### Table of density, mean nearest-neighbour distance and formation energy, crystals of four elements

Calculations with rVV10 in the unnamed plane-wave code gave density, mean nearest-neighbour distance and formation energy for 12 crystals of four elements. The results are listed below. The mean atomic mass comes from the formula, not from the calculations.

```
crystal      structure  density (g/cm³)  mean nearest-neighbour distance (Å)  mean atomic mass (u)  formation energy (eV/atom)
PtMoTe2S2         P3m1             7.51                                 2.57                 101.7                       −0.21
SnBiSbTe4         R-3m             6.54                                 3.14                 137.1                       −0.21
Al4In2Sb3N3       P3m1             5.22                                 2.33                  62.1                       −0.27
ZnIn2P2I2          R3m             4.67                                 2.69                  87.3                       −0.27
ZnIn2P2Br2         R3m             4.29                                 2.61                  73.8                       −0.36
Sn4Te2SeS           Pm             5.59                                 2.81                 105.1                       −0.38
InGeSb3S7         P3m1             4.47                                 2.71                  64.8                       −0.43
VMo3Te4S4           Pm             6.09                                 2.54                  81.5                       −0.53
NbMoTeSe3         P3m1             6.54                                 2.64                  92.2                       −0.55
HfTiTe2Se2        P3m1             6.53                                 2.72                 106.6                       −0.93
Zr4Te3Se4S          Pm             5.53                                 2.75                  91.3                       −1.05
CsLiCoF4        P4/mmm             4.01                                 2.18                  39.3                       −2.37
```

Crystals with a higher mean atomic mass mostly have a larger mean nearest-neighbour distance as well. PtMoTe2S2 does not follow this. Its mean atomic mass is higher than that of InGeSb3S7, 101.7 u against 64.8 u. Yet its mean nearest-neighbour distance is smaller: 2.57 Å against 2.71 Å. SnBiSbTe4 has the largest mean nearest-neighbour distance in the table, 3.14 Å. The smallest mean nearest-neighbour distance belongs to CsLiCoF4, with 2.18 Å.

Whether all these crystals can be made is not shown by this kind of calculation. Some are known only on paper.